For 7 crystals that contain barium, the formation energy and minimum direct gap were obtained from PBE calculations carried out in CP2K 2026.2, and the results are compiled below.

```
crystal     structure  formation energy (eV/atom)  minimum direct gap (eV)
Ba3TiO5        I4/mcm                      -2.891                    2.812
BaTi2PbO6       Fm-3m                      -2.678                    1.845
BaSnO2            R3m                      -1.766                    2.357
BaNaZrBiO6      F-43m                      -2.141                    0.931
Ba3SrCl4O2         Cm                      -2.618                    3.605
Ba2CaHf3O9     P4/mmm                      -3.396                    3.987
BaSeS              Cc                      -1.421                    1.067
```

- The formation energies range from -3.396 eV/atom for Ba2CaHf3O9 to -1.421 eV/atom for BaSeS.
- A broad inverse correlation between formation energy and minimum direct gap is observed, with a higher formation energy mostly going together with a smaller minimum direct gap.
- This tendency is not followed by BaSnO2 and BaTi2PbO6. Although the formation energy of BaSnO2 is higher (-1.766 eV/atom against -2.678 eV/atom), its minimum direct gap of 2.357 eV is larger than the 1.845 eV of BaTi2PbO6.